Here are bulk modulus, minimum optical phonon frequency, maximum zone-centre phonon frequency without LO shift and Young's modulus for 9 crystals of four elements. The calculations used MACE-MPA-0 and were carried out in MACE 0.3.16.

```
crystal             bulk modulus (GPa)  min. optical phonon at Γ (cm⁻¹)  max. phonon at Γ, no LO shift (cm⁻¹)  Young's modulus (GPa)
HfNbGe2O8 (I-4)                    203                            140.9                                680.38                    233
CoNiRu2Si8 (C2/m)                  175                             85.7                                443.56                    132
Sc2TiBiO6 (R3)                     137                             66.1                                563.03                    132
Sc2AlGa3N6 (Pm)                    205                             63.8                                638.86                    257
NiIrRuSi6 (Imm2)                   168                             61.5                                356.35                     66
Hf2TiTaN4 (P2/m)                   282                             53.0                                506.50                    302
AlGa3Sb3As (P3m1)                   52                             39.4                                293.53                     68
Cd5TeSe2S2 (I-4m2)                  43                             31.2                                247.87                     37
BaCa2PbS (P4/mmm)                   26                            -62.5                                235.08                     38
```

A higher Young's modulus tends to go with a higher bulk modulus. Sc2TiBiO6 and NiIrRuSi6 are one exception to this. The Young's modulus of Sc2TiBiO6 is higher (132 GPa against 66 GPa). Its bulk modulus is lower (137 GPa against 168 GPa). Read a negative phonon frequency in this table as an imaginary one. An imaginary frequency indicates that the crystal is not stable in the listed structure.